**Results for crystals with the wurtzite structure: mean nearest-neighbour distance, lattice parameter c and density**

Calculations with MACE-MPA-0, performed in MACE 0.3.16, provide the mean nearest-neighbour distance, lattice parameter c and density of the 13 crystals with the wurtzite structure tabulated below. The mean atomic mass is obtained from the formula of each compound and is therefore not an outcome of the calculations.

| crystal | mean nearest-neighbour distance (Å) | mean atomic mass (u) | c (Å) | density (g/cm³) |
|---|---|---|---|---|
| ZnSe | 2.4903 | 72 | 6.650 | 5.03 |
| ZnTe | 2.6885 | 96 | 7.171 | 5.36 |
| GaN | 1.9621 | 42 | 5.250 | 5.95 |
| HgO | 2.2881 | 108 | 6.018 | 9.64 |
| ZrC | 2.2225 | 52 | 4.726 | 5.65 |
| SiGe | 2.4175 | 50 | 6.512 | 3.82 |
| MgS | 2.4657 | 28 | 6.482 | 2.02 |
| MgO | 1.9862 | 20 | 5.176 | 2.76 |
| LiI | 2.7946 | 67 | 7.473 | 3.30 |
| AlN | 1.9046 | 20 | 5.026 | 3.19 |
| HgSe | 2.7203 | 140 | 7.248 | 7.47 |
| LiCl | 2.4090 | 21 | 6.348 | 1.63 |
| MnS | 2.4636 | 43 | 6.473 | 3.14 |

The mean atomic mass and the density show a broad tendency to go together. Crystals with a higher mean atomic mass mostly also have a higher density. The trend does not hold for all pairs. The mean atomic mass of LiI is higher than that of GaN (67 u against 42 u), but its density is lower (3.30 g/cm³ against 5.95 g/cm³). Since density is mean atomic mass over volume per atom, heavier atoms can be outweighed by a larger volume per atom. This is the case for LiI, whose volume per atom of 33.67 Å³ exceeds the 11.68 Å³ of GaN, making LiI the less dense of the two. The comparison between MgS and AlN yields an additional exception, since MgS combines the higher mean atomic mass (28 u versus 20 u) with a density that is lower than that of AlN (2.02 g/cm³ versus 3.19 g/cm³). MgS has the heavier atoms, yet it is less dense than AlN. Its atoms take up more room (23.19 Å³ against 10.68 Å³ per atom), and that accounts for the difference in density. The density ranges from 1.63 g/cm³ for LiCl to 9.64 g/cm³ for HgO.